## Crystals of space group P-3m1: density and volume per atom

Below are 10 crystals of space group P-3m1 with their density and volume per atom. The values come from calculations with PBE, run in VASP. Mean atomic mass is fixed by the formula. It is not an output of the calculations.

| crystal | density (g/cm³) | volume per atom (Å³) | mean atomic mass (u) |
|---|---|---|---|
| Bi2Te3 | 7.0 | 37.86 | 160.15 |
| Sb2Se3 | 5.3 | 29.99 | 96.09 |
| SnPb2S3 | 6.6 | 26.44 | 104.88 |
| InAs2 | 6.3 | 23.39 | 88.22 |
| SiGe5 | 4.6 | 23.30 | 65.21 |
| MgNiTe2 | 6.2 | 22.57 | 84.55 |
| MgZr2N | 5.1 | 17.87 | 55.19 |
| RbZrO2 | 5.5 | 15.69 | 52.17 |
| Ta2N | 15.3 | 13.58 | 125.30 |
| BP4 | 3.5 | 12.75 | 26.94 |

The density and the mean atomic mass tend to rise together. A higher density mostly goes with a higher mean atomic mass. One exception is MgNiTe2. It has a higher density than Sb2Se3 (6.2 g/cm³ against 5.3 g/cm³), but a lower mean atomic mass (84.55 u against 96.09 u). Density is mean atomic mass divided by volume per atom. Sb2Se3 has heavier atoms than MgNiTe2. But its volume per atom is 29.99 Å³, against 22.57 Å³. So Sb2Se3 is the less dense one. A further exception is RbZrO2 compared with SiGe5. The density of RbZrO2 is higher, 5.5 g/cm³ compared with 4.6 g/cm³. Yet its mean atomic mass, 52.17 u, is lower than the 65.21 u of SiGe5. SiGe5 is less dense than RbZrO2 because its atoms take up more room. The volumes per atom are 23.30 Å³ and 15.69 Å³. This outweighs the heavier atoms of SiGe5. The largest value of the density is 15.3 g/cm³, for Ta2N. The smallest is 3.5 g/cm³, for BP4.